# Crystals of space group P-4m2: lattice parameter c, mean nearest-neighbour distance, density and band gap

The table lists lattice parameter c, mean nearest-neighbour distance, density and band gap for 8 crystals of space group P-4m2, calculated with rVV10 in VASP 6.6.1.

\begin{tabular}{lrrrr}
\hline
crystal & c (Å) & mean nearest-neighbour distance (Å) & density (g/cm³) & band gap (eV) \\
\hline
Pb2SeO & 4.155 & 2.783 & 8.436 & 0.00 \\
Pb2TeO & 4.242 & 2.959 & 8.365 & 0.00 \\
Pb2SO & 4.187 & 2.679 & 8.106 & 0.19 \\
TaSiGe2 & 6.136 & 2.493 & 6.004 & 0.00 \\
CdCoSe2 & 5.179 & 2.646 & 5.596 & 0.00 \\
Zn2SeS & 5.608 & 2.408 & 4.548 & 1.19 \\
GaInP2 & 5.787 & 2.459 & 4.295 & 0.52 \\
GaAlAs2 & 5.767 & 2.498 & 4.246 & 0.56 \\
\hline
\end{tabular}

The lattice parameter c ranges from 4.155 Å for Pb2SeO up to 6.136 Å for TaSiGe2. There is a tendency for the lattice parameter c to be smaller in crystals whose mean nearest-neighbour distance is larger. An exception appears with TaSiGe2 (mean nearest-neighbour distance 2.493 Å, lattice parameter c 6.136 Å) and Zn2SeS (mean nearest-neighbour distance 2.408 Å, lattice parameter c 5.608 Å): the crystal with the larger mean nearest-neighbour distance, TaSiGe2, has the larger lattice parameter c.